Here are 16 crystals of space group C2/m with their maximum atomic spin moments. These values come from PBEsol calculations run in GPAW 26.7.0. The crystal structures were relaxed beforehand with PBE, not with the method used for these values. Keep in mind that the mean atomic mass comes from the formula, not from the calculations.

```
crystal,max. spin moment of an atom (μB),mean atomic mass (u)
FeRuSb2O6,3.183,49.64
MgFeS2O8,3.503,22.69
MnPbS2,4.135,81.56
NiPd,0.846,82.56
NaZr2CoF11,2.643,31.56
VCrSe2,3.184,65.22
LiCrO2,2.550,22.73
Na2CoPbO4,2.588,47.01
NaFeO2,3.760,27.71
Ba2RuSnO6,1.242,59.04
LiNiO2,0.729,24.41
Na2CoSnO4,2.520,35.95
CuCrO2,2.617,36.88
Co3Bi2S2,0.342,94.13
LaTiFe4Si4,0.120,52.25
MnSnS2,4.096,59.44
```

In this set, MnPbS2 has the largest maximum atomic spin moment, 4.135 μB, and LaTiFe4Si4 the smallest, 0.120 μB. Sorting by mean atomic mass doesn't put the maximum atomic spin moment values in any recognisable order for this table.